# Silicon vacancies in crystals that contain carbon compared by maximum shift of a host atom and outward shift of the neighbours

We calculated the maximum shift of a host atom and outward shift of the neighbours of 18 silicon vacancies in crystals that contain carbon with PET-MAD-S 1.6, using UPET 0.3.1, and collected the results in the table below.

| crystal | crystal structure | defect | max. shift of a host atom (Å) | mean outward shift of neighbours (Å) |
|---|---|---|---|---|
| Si4PbC5 | R3m | Si vacancy (site 2 of 4), cell of 29 atoms | 2.200 | -0.767 |
| SiGeC | P3m1 | Si vacancy (3-fold site), cell of 23 atoms | 1.971 | 0.028 |
| Si5GeSnC5 | Cm | Si vacancy (site 5 of 5), cell of 35 atoms | 1.847 | 0.035 |
| Si3GeC2 | C222 | Si vacancy (next to 3 C and 1 Ge), cell of 23 atoms | 1.845 | -0.424 |
| Si4Sn3C3 | R3m | Si vacancy (next to 3 Si), cell of 29 atoms | 0.701 | -0.515 |
| Si15C | Amm2 | Si vacancy (site 8 of 11), cell of 31 atoms | 0.565 | 0.165 |
| Si4C | R3m | Si vacancy (site 8 of 8), cell of 29 atoms | 0.530 | -0.403 |
| Si4GeC | Imm2 | Si vacancy (site 1 of 4), cell of 29 atoms | 0.518 | -0.373 |
| Si3Ge2C | I-4m2 | Si vacancy (next to 2 Ge and 2 Si), cell of 29 atoms | 0.505 | -0.332 |
| Si5C | I-4m2 | Si vacancy (site 1 of 3), cell of 29 atoms | 0.505 | -0.331 |
| Si6GeSnC6 | R3m | Si vacancy (site 3 of 6), cell of 41 atoms | 0.502 | 0.418 |
| TaSiC2 | P3m1 | Si vacancy (site 1 of 3), cell of 35 atoms | 0.440 | 0.381 |
| TiSiGeC | P3m1 | Si vacancy, cell of 35 atoms | 0.422 | 0.066 |
| WSiC2 | R3m | Si vacancy, cell of 27 atoms | 0.345 | 0.259 |
| MoSiC2 | R3m | Si vacancy, cell of 27 atoms | 0.285 | 0.267 |
| NbSi3C4 | P3m1 | Si vacancy (site 3 of 3), cell of 31 atoms | 0.277 | 0.275 |
| SiC | P6_3mc | Si vacancy (site 3 of 3), cell of 47 atoms | 0.242 | 0.217 |
| MoSi3C4 | P3m1 | Si vacancy (site 3 of 3), cell of 31 atoms | 0.226 | 0.197 |

The largest outward shift of the neighbours in the table belongs to the Si vacancy in Si6GeSnC6 (0.418 Å), and the smallest to the Si vacancy in Si4PbC5 (-0.767 Å). The outward shift of the neighbours and the maximum shift of a host atom mostly move in opposite directions here. A crystal with a larger outward shift of the neighbours usually has a smaller maximum shift of a host atom. One exception is the Si vacancy in Si6GeSnC6 compared with the Si vacancy in MoSi3C4: the Si vacancy in Si6GeSnC6 has the larger outward shift of the neighbours of the two (0.418 Å against 0.197 Å), yet its maximum shift of a host atom is larger (0.502 Å against 0.226 Å).